**Distance to the site's neighbours and change in volume per atom computed for point defects in crystals that contain arsenic**

13 point defects in crystals that contain arsenic were calculated with PBE in VASP. The table gives their distance to the site's neighbours and change in volume per atom.

| crystal | crystal structure | defect | mean distance to neighbours (Å) | change in volume (%) |
|---|---|---|---|---|
| Ta2AsP | Imm2 | 11.1% Se | 2.6176 | 0.6 |
| Ga3In3SbAs5 | Cm | Si-doped, cell of 36 atoms | 2.4970 | -0.4 |
| In4As3P | P-42m | Se-doped, +1.6% biaxial strain in the (001) plane, cell of 32 atoms | 2.8099 | 1.4 |
| AlIn2As3 | I-4m2 | Si-doped, cell of 30 atoms | 2.4653 | 0.5 |
| B2SbAs | P-4m2 | 25% Ge | 2.1293 | 0.1 |
| LaNi2As2 | P4/nmm | 12.5% Si | 2.3525 | -0.4 |
| Al7As3P4 | R3m | 25% Sn | 2.6979 | 5.2 |
| AlInAs2 | P-4m2 | 25% Si | 2.5590 | -0.5 |
| MgSnAs2 | I-42d | 25% Ga | 2.5266 | -0.1 |
| GaInAsP | Cm | 16.7% Si | 2.5121 | 0.4 |
| Al2AsP | R3m | S-doped, +1.2% biaxial strain in the (0001) plane, cell of 28 atoms | 2.4592 | -0.7 |
| TaNbAsP | Cm | 25% Zr, −0.75% biaxial strain in the (010) plane | 2.6395 | 1.3 |
| Al2In2SbAs2P | Pmm2 | 25% Se | 2.6982 | 2.1 |

Where the change in volume per atom is larger, the distance to the site's neighbours is usually larger too. Counterexample: Si-doped AlIn2As3, change in volume per atom 0.5 %, distance to the site's neighbours 2.4653 Å, against AlInAs2 with 25% Si, change in volume per atom -0.5 %, distance to the site's neighbours 2.5590 Å. The change in volume per atom is larger for Si-doped AlIn2As3, the distance to the site's neighbours smaller. The 7 crystals that contain phosphorus have a mean distance to the site's neighbours of 2.6335 Å, the others one of 2.4216 Å. The distance to the site's neighbours is largest for Se-doped In4As3P at 2.8099 Å and smallest for B2SbAs with 25% Ge at 2.1293 Å.